Using MACE 0.3.16 with MACE-MPA-0, I calculated the mean nearest-neighbour distance and surface energy of 12 films that contain hafnium, and these are the values.

```
crystal,crystal structure,film,mean nearest-neighbour distance (Å),surface energy (J/m²)
ZrHfCN(100),Pmn2_1,4.8 Å,2.12,2.70
HfPtSi2(010),Pmc2_1,20.4 Å,2.54,2.27
HfBe2(11-20),P6/mmm,3.8 Å,2.37,2.21
Hf4N3(11-20),R3m,6.4 Å,2.12,2.05
HfSi2(001),Cmcm,7.3 Å,2.51,1.85
Hf2CuPt(110),P4/mmm,4.7 Å,2.72,1.45
ZrHfN2(110),P4/mmm,6.8 Å,2.24,1.43
HfPtGe2(100),Pmn2_1,7.7 Å,2.61,1.27
HfSnO4(110),I4_1md,4.8 Å,2.00,1.07
ZrHfO4(100),Cmmm,10.2 Å,2.04,0.96
Ba2HfO4(001),I4/mmm,13.3 Å,2.29,0.52
HfSnS4(010),Pc,12.6 Å,2.51,0.30
```

There is no clear pattern connecting the surface energy with the mean nearest-neighbour distance in these data. At the top of the range in mean nearest-neighbour distance is Hf2CuPt(110) with 2.72 Å, at the bottom HfSnO4(110) with 2.00 Å.